Calculated values: volume per atom, maximum zone-centre phonon frequency without LO shift, density and minimum optical phonon frequency of crystals of space group P3m1 that contain tin

We calculated the volume per atom, maximum zone-centre phonon frequency without LO shift, density and minimum optical phonon frequency of 6 crystals of space group P3m1 that contain tin with r2SCAN in the unnamed code. The table collects the results.

| crystal | volume per atom (Å³) | max. phonon at Γ, no LO shift (cm⁻¹) | density (g/cm³) | min. optical phonon at Γ (cm⁻¹) |
|---|---|---|---|---|
| Si11Sn | 21.2 | 501 | 2.790 | 53.0 |
| SiSn2 | 29.8 | 335 | 4.924 | 38.6 |
| Ge9Sn4C3 | 21.1 | 626 | 5.716 | 28.0 |
| GeSnC4 | 11.4 | 1151 | 5.822 | 89.3 |
| SiGe4Sn3 | 26.9 | 369 | 5.207 | 32.1 |
| SnPbC2 | 17.3 | 634 | 8.418 | 54.3 |

SnPbC2 has the highest density in the table (8.418 g/cm³), and Si11Sn has the lowest density (2.790 g/cm³). As a tendency, a higher maximum zone-centre phonon frequency without LO shift is found together with a higher density. SiSn2 runs against this tendency: its density is higher than that of Si11Sn (4.924 g/cm³ vs. 2.790 g/cm³), but its maximum zone-centre phonon frequency without LO shift is lower (335 cm⁻¹ vs. 501 cm⁻¹). A pair with similar density but clearly different maximum zone-centre phonon frequency without LO shift is Ge9Sn4C3 (5.716 g/cm³, 626 cm⁻¹) and GeSnC4 (5.822 g/cm³, 1151 cm⁻¹).